# Calculated volume per atom and minimum direct gap of crystals of space group Cm

The table lists the volume per atom and minimum direct gap of 14 crystals of space group Cm, calculated with PBE+D3(BJ) in the unnamed code. The column of mean atomic mass follows from the chemical formula and was not calculated.

| crystal | volume per atom (Å³) | minimum direct gap (eV) | mean atomic mass (u) |
|---|---|---|---|
| W4S3O5 | 14.5 | 1.3 | 76 |
| WMo3Se3S5 | 18.2 | 1.4 | 72 |
| Ga3In3TeSe5 | 27.8 | 0.4 | 90 |
| Al6TeSe2S3 | 23.9 | 1.4 | 45 |
| ZrHf3Se3S5 | 22.8 | 0.5 | 85 |
| Hf3Se5S | 23.9 | 0.7 | 107 |
| WMo3S8 | 17.3 | 1.5 | 61 |
| GeSnSe3S | 23.1 | 0.5 | 77 |
| In8TeSe6S | 29.7 | 0.3 | 97 |
| Bi4Sb2Te9 | 33.0 | 0.2 | 149 |
| NbReSe2S2 | 18.7 | 1.3 | 84 |
| Sn3Se5S | 25.1 | 0.6 | 87 |
| Zr4Se3S5 | 22.9 | 0.6 | 64 |
| Hf4PtSe2S8 | 21.6 | 0.8 | 88 |

On the whole, a larger minimum direct gap goes with a smaller volume per atom. The tendency does not hold for Al6TeSe2S3 and ZrHf3Se3S5. Although Al6TeSe2S3 has a larger minimum direct gap (1.4 eV, compared with 0.5 eV), its volume per atom is larger: 23.9 Å³ against 22.8 Å³. With 1.5 eV, WMo3S8 has the largest minimum direct gap of all, while the minimum direct gap of Bi4Sb2Te9, 0.2 eV, is the smallest in the table.